We calculated the basal-plane phonon-limited resistivity at 300 K, volume per atom and basal-plane product of resistivity and mean free path of 9 crystals that contain hafnium with PBEsol in the unnamed code. The table collects the results.

```
crystal   structure  basal-plane phonon-limited resistivity at 300 K (μΩ cm)  volume per atom (Å³)  basal-plane product of resistivity and mean free path (×10⁻¹⁶ Ω m²)
ZrHfC2        P-6m2                                                       14                12.444                                                                 28.2
HfAu2        I4/mmm                                                       48                17.951                                                                 19.9
Hf2Au        I4/mmm                                                       27                19.833                                                                 18.9
HfMoCO         P3m1                                                       42                11.173                                                                 16.6
Hf2Al        I4/mcm                                                       67                19.781                                                                 16.5
HfCd3        I4/mmm                                                       35                20.357                                                                 13.0
Hf2TiC2N      P-3m1                                                        9                11.248                                                                 12.4
ScHfSb       P4/nmm                                                       29                22.131                                                                 11.0
Hf2BC          R-3m                                                        8                12.918                                                                  8.8
```

The data show no clear connection between the volume per atom and the basal-plane phonon-limited resistivity at 300 K. In the table, the largest volume per atom belongs to ScHfSb (22.131 Å³) and the smallest volume per atom to HfMoCO (11.173 Å³). Averaged over the 4 crystals that contain carbon, the volume per atom is 11.946 Å³. The remaining crystals average 20.011 Å³.